The band gaps shown below were not measured but calculated, with LDA in FLEUR MaX-R8.1, for 11 crystals of space group Fm-3m. For these calculations we started from crystal structures that had been relaxed with r2SCAN. The values of mean atomic mass are not outcomes of the calculations but follow from the formula of each crystal.

```
crystal     mean atomic mass (u)  band gap (eV)
Ba2MgMoO6                     49            2.1
Ba2VInO6                      54            1.7
Cs2AgSbBr6                    97            0.7
Na2NbVO6                      29            0.5
Ag2SnBr6                      90            0.4
Sr6BiSbN2                     88            0.3
Sr2AlBiO6                     51            0.2
CsLaTa2O6                     73            0.0
Ca6SiBiN2                     51            0.0
NiCu7                         63            0.0
Co9S8                         46            0.0
```

If we compare the band gap with the mean atomic mass, no clear pattern appears in these data. The mean band gap is 0.9 eV for the 5 crystals that contain oxygen and 0.2 eV for the crystals that remain.